Here we turn to 11 crystals that contain bromine. Their minimum direct gap and mean nearest-neighbour distance, as calculated with MS2 in GPAW, are listed in the table that follows.

| crystal | minimum direct gap (eV) | mean nearest-neighbour distance (Å) |
|---|---|---|
| CuBr (P6_3/mmc) | 0.594 | 2.384 |
| CuBr (zinc blende) | 0.659 | 2.451 |
| CuBr (Pa-3) | 0.326 | 2.456 |
| CuAgBr2 (P-4m2) | 0.574 | 2.516 |
| LiBr (wurtzite) | 5.746 | 2.526 |
| CaMgAsBr (Pmm2) | 1.713 | 2.688 |
| AgBr (rock salt) | 3.052 | 2.882 |
| In2BrCl (R-3m) | 1.208 | 3.202 |
| Tl2BrCl (R-3m) | 2.279 | 3.230 |
| TlBr (CsCl type) | 1.930 | 3.424 |
| CsBr (CsCl type) | 5.237 | 3.750 |

We can see a general tendency here: where the mean nearest-neighbour distance is larger, the minimum direct gap is mostly larger as well. The tendency does not hold for TlBr and LiBr. With a larger mean nearest-neighbour distance (3.424 Å against 2.526 Å), TlBr still has a smaller minimum direct gap (1.930 eV against 5.746 eV). A further exception appears when we compare CuBr (Pa-3) with CuBr (P6_3/mmc). Although CuBr (Pa-3) has a larger mean nearest-neighbour distance than CuBr (P6_3/mmc), 2.456 Å as opposed to 2.384 Å, its minimum direct gap is smaller, at 0.326 eV compared with 0.594 eV. The mean nearest-neighbour distance ranges from 2.384 Å for CuBr (P6_3/mmc) up to 3.750 Å for CsBr. Compare CuAgBr2 with LiBr: their mean nearest-neighbour distance is almost the same, 2.516 Å against 2.526 Å, while their minimum direct gap stands well apart, 0.574 eV against 5.746 eV.